Table: substitution energy and density of states near the Fermi level of aluminium-doped crystals

The table lists substitution energy and density of states near the Fermi level for 11 aluminium-doped crystals. All values were calculated with PBEsol in VASP.

| crystal | crystal structure | defect | substitution energy (eV) | DOS within 0.4 eV of the Fermi level (states/eV per atom) |
|---|---|---|---|---|
| IrO2 | P4_2/mnm | Al-doped, cell of 24 atoms | -5.563 | 0.44 |
| Cu2GeO4 | I4_1/amd | Al-doped, cell of 28 atoms | -2.477 | 0.49 |
| Pd2Pt2Si3Ge | Pm | Al-doped, cell of 32 atoms | -0.985 | 0.26 |
| Co3NiSi8 | C2/m | Al-doped, cell of 36 atoms | 0.152 | 0.29 |
| Hf2SnC | P6_3/mmc | Al-doped, cell of 32 atoms | 0.216 | 0.34 |
| ZrTi3Si8 | Amm2 | Al-doped, cell of 36 atoms | 0.414 | 0.28 |
| Si11Pb | P3m1 | Al-doped, cell of 48 atoms | 0.514 | 0.10 |
| Pt2Bi3Sb | R-3 | Al-doped, cell of 24 atoms | 0.628 | 0.41 |
| Ni2Ir3RuSi3 | P3m1 | Al-doped, cell of 36 atoms | 0.632 | 0.70 |
| Hf2SiC | Pmn2_1 | Al-doped, cell of 32 atoms | 0.725 | 0.44 |
| MnCoB4 | Pmm2 | Al-doped, cell of 24 atoms | 1.922 | 0.36 |

The density of states near the Fermi level ranges from 0.10 states/eV per atom for Al-doped Si11Pb to 0.70 states/eV per atom for Al-doped Ni2Ir3RuSi3. Sorting by substitution energy gives no clear order in density of states near the Fermi level. The two look unrelated in this set. Two conventions apply. The defects are neutral, and atoms are exchanged with the pure elements.